Here are 7 films that contain silicon with their electron affinity, ionisation energy and minimum direct gap, all calculated with MS2 in GPAW. Before these calculations, PBEsol serves to relax the crystal structures.

| crystal | crystal structure | film | electron affinity (eV) | ionisation energy (eV) | minimum direct gap (eV) |
|---|---|---|---|---|---|
| CsRbSiI5Br(010) | Imm2 | 11.9 Å | 5.0 | 5.767 | 0.795 |
| Si4GeC(11-20) | P3m1 | 3.6 Å | 4.4 | 5.106 | 1.021 |
| Si2GeC(11-20) | P3m1 | 6.8 Å | 4.3 | 4.586 | 0.662 |
| SiO2(100) | rutile | 10.5 Å | 3.6 | 8.848 | 5.262 |
| Si3Ge(11-20) | R3m | 5.8 Å, H-capped | 3.2 | 5.126 | 1.948 |
| SiC(10-10) | wurtzite | 13.3 Å, H-capped | 2.2 | 5.202 | 3.359 |
| Cs2SiF6(110) | Fm-3m | 9.4 Å | 1.0 | 8.053 | 7.016 |

Crystals with a higher ionisation energy mostly have a larger minimum direct gap as well, though not without exception. Compare CsRbSiI5Br(010) with Si3Ge(11-20). The ionisation energy is 5.767 eV for CsRbSiI5Br(010) and 5.126 eV for Si3Ge(11-20). The minimum direct gap is 0.795 eV and 1.948 eV. So CsRbSiI5Br(010) has the higher ionisation energy and yet the smaller minimum direct gap. Of the crystals in the table, 3 contain germanium. Their mean ionisation energy is 4.939 eV, against 6.968 eV for the others. SiO2(100) has the highest ionisation energy in the table, 8.848 eV, and Si2GeC(11-20) the lowest, 4.586 eV.